The table below gives volume per atom and density for 17 elemental crystals, all calculated with revPBE using VASP.

```
crystal  structure  volume per atom (Å³)  density (g/cm³)
Na           Pm-3n                 39.67              1.0
Cd           Pm-3m                 28.42              6.6
Hf             fcc                 22.89             12.9
Mg           Pm-3m                 28.21              1.4
Cu            C2/m                 12.32              8.6
Cu           Pm-3n                 12.67              8.3
Cd        P6_3/mmc                 24.00              7.8
Ge            Cmmm                 19.78              6.1
P              bcc                 14.30              3.6
Ga             bcc                 19.70              5.9
Cs             P-1                122.48              1.8
Sc             bcc                 25.68              2.9
Zr          P6/mmm                 23.53              6.4
Pd           Pm-3m                 18.24              9.7
K              fcc                 80.09              0.8
Ir             hcp                 14.72             21.7
Y              hcp                 33.75              4.4
```

Where the volume per atom is larger, the density is usually lower. One case against the trend: for Cd (P6_3/mmc) the volume per atom is 24.00 Å³ and the density is 7.8 g/cm³, for P the volume per atom is 14.30 Å³ and the density is 3.6 g/cm³. The larger volume per atom here comes with the higher density. Cd (P6_3/mmc) has the larger volume per atom and still the higher density. Density is the mean atomic mass over the volume per atom, and the atoms of Cd (P6_3/mmc) are heavier on average, 112 u compared with 31 u for P. The highest density in the table belongs to Ir (21.7 g/cm³), the lowest to K (0.8 g/cm³).